Calculations with PBEsol, carried out in Quantum ESPRESSO 7.5, gave the surface energy and mean nearest-neighbour distance of 9 films with (110) faces shown in the table.

```
crystal,crystal structure,film,surface energy (J/m²),mean nearest-neighbour distance (Å)
BeO(110),P4_2/mnm,4.9 Å,1.6,1.540
NiO2(110),I4/m,20.0 Å,0.8,1.849
ScTaO4(110),I4_1md,9.5 Å,1.1,1.922
CuCl(110),zinc blende,11.2 Å,-0.1,2.237
CuAg(110),P4/nmm,7.9 Å,1.3,2.513
Al3Cu(110),P4/mmm,9.8 Å,1.3,2.601
BaO(110),rock salt,5.9 Å,1.0,2.652
ZnCd2Te3(110),Cmc2_1,8.8 Å,0.2,2.657
YIr(110),CsCl type,9.6 Å,1.6,2.846
```

No clear relation between the surface energy and the mean nearest-neighbour distance was found in this table.